This table holds calculated density of states near the Fermi level and outward shift of the neighbours for 18 point defects in crystals that contain germanium. The method was PBE, and the program was GPAW.

| crystal | crystal structure | defect | DOS within 0.4 eV of the Fermi level (states/eV per atom) | mean outward shift of neighbours (Å) |
|---|---|---|---|---|
| Ge7Pb | P3m1 | Pb vacancy, cell of 31 atoms | 0.3 | -0.656 |
| Ge3C | P3m1 | C-on-Ge antisite (next to 3 C), cell of 36 atoms | 0.3 | -0.568 |
| Ge3Sn | P3m1 | Sn vacancy (site 2 of 2), cell of 31 atoms | 0.3 | -0.533 |
| Si2GeC | P3m1 | Ge vacancy (site 2 of 3), cell of 35 atoms | 0.2 | -0.464 |
| Si6Ge5C | P3m1 | Ge vacancy (site 1 of 5), cell of 35 atoms | 0.2 | -0.430 |
| Si7Ge2C5 | Cm | Ge vacancy (site 1 of 2), cell of 27 atoms | 0.1 | -0.257 |
| Si2Ge5Sn | P3m1 | Si vacancy (next to 1 Ge and 3 Sn), cell of 31 atoms | 0.2 | -0.216 |
| Si2Ge3Sn | P3m1 | Si-on-Sn antisite, cell of 24 atoms | 0.1 | -0.162 |
| Ge2Sn | P-3m1 | Ge-on-Sn antisite, cell of 24 atoms | 0.2 | -0.125 |
| Si3GeSnC3 | P3m1 | C vacancy (next to 3 Si and 1 Sn), cell of 31 atoms | 0.2 | -0.101 |
| SiGe | P3m1 | Si-on-Ge antisite (next to 4 Ge), cell of 54 atoms | 0.0 | -0.040 |
| LaMn2Ge2 | I4/mmm | Ge vacancy, cell of 24 atoms | 0.8 | -0.035 |
| Si4GeC3 | P-43m | Si-on-Ge antisite, cell of 32 atoms | 0.1 | -0.028 |
| Ge5As3 | Pm-3m | As-on-Ge antisite (next to 6 Ge), cell of 32 atoms | 0.4 | -0.002 |
| MoGe2 | Pnma | Ge vacancy (10-fold site), cell of 23 atoms | 0.5 | -0.001 |
| NbGe3 | Pm-3n | Nb vacancy, cell of 31 atoms | 0.9 | 0.009 |
| VGe3 | Pm-3n | V vacancy, cell of 31 atoms | 0.7 | 0.011 |
| SiGe7 | Cm | Ge-on-Si antisite, cell of 32 atoms | 0.1 | 0.039 |

No clear link between density of states near the Fermi level and outward shift of the neighbours appears here. The Ge-on-Si antisite in SiGe7 has the largest outward shift of the neighbours in the table, 0.039 Å. The smallest belongs to the Pb vacancy in Ge7Pb, with -0.656 Å.